I calculated the elastic constant C33, Poisson's ratio, elastic constant C44 and elastic constant C11 of 9 crystals that contain selenium with PBE, using VASP, and the table lists the results. Not all of these crystals need be possible to make, and calculations of this kind cannot settle the question. Some exist only on paper.

```
crystal            C33 (GPa)  Poisson's ratio  C44 (GPa)  C11 (GPa)
Ta2SeC (P-6m2)        472.46             0.24     158.54     368.82
ZnCdSe2 (I-42d)        65.29             0.32      28.17      68.35
TiPbSeO2 (P4/mmm)     142.10             0.28      26.06     243.40
BeCdSeS (P3m1)        149.21             0.32      22.79      74.83
Mg3Se2S (P3m1)         83.30             0.34      14.81      77.01
BaCu2Se2 (I4/mmm)      91.01             0.34      13.16     107.14
CdHg2Te2Se (P3m1)      62.82             0.34      11.39      58.94
HfSe2 (I-42d)          17.92             0.19       6.20      13.50
LiInSe (P4/mmm)       105.45             0.29       4.21      48.20
```

I find the highest elastic constant C11 for Ta2SeC and the lowest for HfSe2, at 368.82 GPa and 13.50 GPa respectively. A higher elastic constant C44 mostly goes with a higher elastic constant C11 in this table. ZnCdSe2 has a higher elastic constant C44 than BaCu2Se2 (28.17 GPa against 13.16 GPa), yet its elastic constant C11 is lower: 68.35 GPa against 107.14 GPa.